The table below lists the outward shift of the neighbours and maximum gap near the Fermi level of 9 point defects in crystals that contain phosphorus, calculated with PBE in VASP.

```
crystal,crystal structure,defect,mean outward shift of neighbours (Å),max. gap near the Fermi level (eV)
In2AsP,R3m,"As-on-In antisite (next to 1 As and 3 P), cell of 28 atoms",-0.027,0.268
GaIn4P5,R3m,"Ga-on-In antisite (site 3 of 4), cell of 30 atoms",-0.138,0.367
BP,I-4m2,"P-on-B antisite, +1.6% biaxial strain in the (001) plane, cell of 32 atoms",0.232,0.469
Ga4As3P,P-43m,"As vacancy, cell of 31 atoms",-0.231,0.496
Al3SbAsP,P3m1,"As-on-P antisite, cell of 24 atoms",0.060,0.507
AlIn2As2P,Cm,"P vacancy, cell of 35 atoms",-0.196,0.583
GaInAsP,R3m,"P vacancy, cell of 27 atoms",-0.198,0.695
GaAlP2,R3m,"Ga-on-Al antisite, cell of 28 atoms",0.005,1.631
Al5GaP6,Cm,"Ga-on-Al antisite (site 1 of 5), cell of 36 atoms",0.005,1.813
```

I see no clear relation between the outward shift of the neighbours and the maximum gap near the Fermi level in this table. The 4 crystals that contain indium have a mean outward shift of the neighbours of -0.140 Å, against 0.014 Å for the others. The As vacancy in Ga4As3P shows the smallest outward shift of the neighbours (-0.231 Å), and the P-on-B antisite in BP the largest (0.232 Å).